Crystals of three elements compared by minimum direct gaps

Below are minimum direct gaps of 8 crystals of three elements. None of the values is measured. They were computed in Quantum ESPRESSO with AM05. Structure relaxation used a different method: PBEsol. The mean atomic mass column needs no calculation. The formula alone fixes it.

```
crystal   structure  mean atomic mass (u)  minimum direct gap (eV)
Al2GaN3        Immm                 27.62                      2.8
PbZrO3         P4mm                 69.28                      2.6
LaCuO2         R-3m                 58.61                      2.4
CaZnO2         P3m1                 34.36                      1.7
Sn2CO6           C2                 38.38                      1.7
Pb5Se4S         R3m                138.39                      1.1
Cd4SeS3        P3m1                 78.10                      0.7
Zn2HgTe3      I-4m2                119.02                      0.5
```

The trend is negative. A higher mean atomic mass usually comes with a smaller minimum direct gap. PbZrO3 and CaZnO2 form an exception. PbZrO3 has a higher mean atomic mass (69.28 u against 34.36 u). Its minimum direct gap is larger all the same (2.6 eV against 1.7 eV).

The 4 crystals that contain oxygen have a mean minimum direct gap of 2.1 eV. The others average 1.3 eV. The largest minimum direct gap belongs to Al2GaN3, at 2.8 eV. The smallest belongs to Zn2HgTe3, at 0.5 eV.